## Crystals of space group P3m1 that contain selenium and their calculated lattice parameter a and density

The following table summarizes the lattice parameter a and density of 18 crystals of space group P3m1 that contain selenium, as calculated with SevenNet at the SevenNet-l3i5 level. Unlike the other columns, the mean atomic mass is determined by the composition alone and was not calculated. It should be kept in mind that such calculations give no indication of whether every one of these crystals can be synthesized. Some are known only on paper.

\begin{tabular}{lrrr}
\hline
crystal & a (Å) & density (g/cm³) & mean atomic mass (u) \\
\hline
Zn2CdHg3Se6 & 4.2954 & 6.5 & 109.90 \\
MgZn2SeS2 & 3.9788 & 3.7 & 49.69 \\
MgZn3Se4 & 4.1013 & 4.5 & 67.04 \\
MgBeSe2 & 3.9352 & 3.6 & 47.81 \\
HgPbSe2 & 4.4747 & 6.6 & 141.43 \\
MgCd2SeS2 & 4.2019 & 4.1 & 65.37 \\
MgCd2Se3 & 4.3526 & 4.6 & 81.01 \\
Mg8SeS7 & 4.0589 & 2.2 & 31.11 \\
ZnSe & 4.0568 & 5.1 & 72.18 \\
Mg3Se2S & 4.1705 & 2.8 & 43.82 \\
GaCuSe2 & 4.0198 & 5.3 & 72.80 \\
Cd2TeSe & 4.5399 & 5.4 & 107.85 \\
La2HSeSF & 4.1488 & 5.7 & 68.14 \\
Cu2SeS & 3.8515 & 5.4 & 59.53 \\
Mg3Cd3SeS5 & 4.1588 & 3.6 & 54.12 \\
CdHg2PbSe4 & 4.4521 & 6.6 & 129.58 \\
AgAsSe2 & 4.5057 & 5.0 & 85.18 \\
MgHg2SeS2 & 4.2380 & 5.8 & 94.76 \\
\hline
\end{tabular}

A higher mean atomic mass is generally accompanied by a larger lattice parameter a, although the trend is not strict. This tendency does not hold for GaCuSe2 and Mg3Se2S. Although GaCuSe2 has the higher mean atomic mass of the two (72.80 u against 43.82 u), its lattice parameter a, 4.0198 Å, is smaller than that of Mg3Se2S, 4.1705 Å. A further exception is found for Cu2SeS and Mg8SeS7. Although the mean atomic mass of Cu2SeS is higher (59.53 u against 31.11 u), its lattice parameter a is smaller (3.8515 Å against 4.0589 Å). In the series MgZn2SeS2 3.9788 Å, MgCd2SeS2 4.2019 Å, MgHg2SeS2 4.2380 Å, only one element changes, moving down a group of the periodic table, and the lattice parameter a increases at each step.